## Crystals of space group P3m1: formation energy, shear modulus, mean nearest-neighbour distance and elastic constant C44 from calculation

The table below lists the formation energy, shear modulus, mean nearest-neighbour distance and elastic constant C44 of 14 crystals of space group P3m1, all calculated with MACE-MPA-0 in MACE.

| crystal | formation energy (eV/atom) | shear modulus (GPa) | mean nearest-neighbour distance (Å) | C44 (GPa) |
|---|---|---|---|---|
| Hg4TeSe2S | −0.1710 | 13.3 | 2.6985 | 12 |
| Mg3Cd5SeS7 | −0.9265 | 15.1 | 2.5286 | 13 |
| LiYSO | −2.3418 | 26.2 | 2.1944 | 15 |
| MgZn2Se3 | −0.8944 | 22.1 | 2.5157 | 18 |
| Zn2HgS3 | −0.5572 | 23.0 | 2.4033 | 20 |
| In6AsP5 | −0.2310 | 27.0 | 2.5917 | 23 |
| Si3Sn | 0.1278 | 32.0 | 2.4357 | 28 |
| AlIn5Ni3 | −0.1532 | 33.4 | 2.6195 | 35 |
| Al6As3P2N | −0.5200 | 27.6 | 2.2982 | 35 |
| Al6AsP5 | −0.6063 | 42.7 | 2.3831 | 37 |
| TaW5N6 | −0.2531 | 50.2 | 1.9937 | 49 |
| AlIn3N4 | −0.2609 | 58.8 | 2.0725 | 54 |
| Nb6WC2N5 | −0.6859 | 118.7 | 2.2237 | 84 |
| ZrHfTaO6 | −3.2455 | 92.0 | 2.1723 | 161 |

A higher elastic constant C44 generally goes with a higher shear modulus here, although individual crystals may not follow it. The rule does not hold for every pair. MgZn2Se3 has a higher elastic constant C44 than LiYSO (18 GPa against 15 GPa), yet a lower shear modulus (22.1 GPa against 26.2 GPa). Among the 4 crystals that contain sulfur, the mean elastic constant C44 is 15 GPa, compared with 52 GPa among the others.

Not all of these crystals are known to be makeable. Calculations like these cannot settle that, and some of the crystals exist only on paper.